This table gives the band gaps of 12 crystals of space group Cmmm, as obtained from G0W0@PBE calculations carried out in VASP. The crystal structures used here had been relaxed beforehand with PBEsol. The mean atomic mass in the table is not a result of the calculations. It follows directly from the chemical formula.

| crystal | band gap (eV) | mean atomic mass (u) |
|---|---|---|
| BeCdF4 | 7.0 | 32.9 |
| YTaO4 | 4.3 | 55.6 |
| TiSi3O8 | 4.1 | 21.7 |
| ZrSiO4 | 3.2 | 30.6 |
| Ta2O5 | 3.4 | 63.1 |
| TiSiO4 | 2.9 | 23.3 |
| SiGe3O8 | 4.5 | 31.2 |
| ZnCdF4 | 6.1 | 42.3 |
| ScTaO4 | 4.0 | 48.3 |
| HfTiO4 | 3.8 | 48.4 |
| AlAuF4 | 2.8 | 50.0 |
| MgCdF4 | 7.6 | 35.5 |

The band gap does not follow the mean atomic mass in any obvious way here. The band gap is largest for MgCdF4 (7.6 eV) and smallest for AlAuF4 (2.8 eV). Averaged over the 3 crystals that contain cadmium, the band gap is 6.9 eV. For the others, the mean is 3.7 eV.